### Ionisation energy, mean nearest-neighbour distance and band gap of single layers

The table gives calculated values of the ionisation energy, mean nearest-neighbour distance and band gap for 7 single layers. The calculations were done in VASP with optB88-vdW.

| crystal | ionisation energy (eV) | mean nearest-neighbour distance (Å) | band gap (eV) |
|---|---|---|---|
| MoO2 | 7.1 | 2.04 | 0.9 |
| WO2 | 6.8 | 2.05 | 1.4 |
| WS2 | 6.0 | 2.43 | 1.8 |
| HfS2 | 6.6 | 2.55 | 1.3 |
| ZrS2 | 6.7 | 2.57 | 1.2 |
| HfSeS | 6.0 | 2.60 | 0.8 |
| SnBiSbTe4 | 5.3 | 3.11 | 0.7 |

Of the crystals in the table, MoO2 has the highest ionisation energy, at 7.1 eV, and SnBiSbTe4 has the lowest ionisation energy, at 5.3 eV. When the crystals are compared, those with a higher ionisation energy usually show a smaller mean nearest-neighbour distance, though there may be exceptions. ZrS2 and WS2 go against this tendency. ZrS2 has the higher ionisation energy of the two (6.7 eV against 6.0 eV), but its mean nearest-neighbour distance (2.57 Å) is larger than that of WS2 (2.43 Å).